The density and mean nearest-neighbour distance of elemental crystals as calculated

The table below lists the density and mean nearest-neighbour distance of 8 elemental crystals, as I calculated them with PW91 in VASP 6.6.1.

\begin{tabular}{lrrr}
\hline
crystal & structure & density (g/cm³) & mean nearest-neighbour distance (Å) \\
\hline
C & P6\_3/mmc & 3.5 & 1.542 \\
Si & Pm-3m & 2.9 & 2.537 \\
Ge & Pm-3m & 6.0 & 2.713 \\
Al & R-3c & 2.6 & 2.810 \\
Sn & diamond & 5.4 & 2.879 \\
Sb & R-3m & 6.3 & 2.956 \\
Bi & R-3m & 9.4 & 3.116 \\
Hf & hcp & 13.2 & 3.130 \\
\hline
\end{tabular}

The mean nearest-neighbour distance of Hf, 3.130 Å, is the largest in the table, and that of C, 1.542 Å, is the smallest. As a rule, the mean nearest-neighbour distance and the density rise together in this table, though not in every case. One deviation concerns Al and C: with 2.810 Å against 1.542 Å, Al has the larger mean nearest-neighbour distance, yet its density, 2.6 g/cm³, is lower than the 3.5 g/cm³ of C.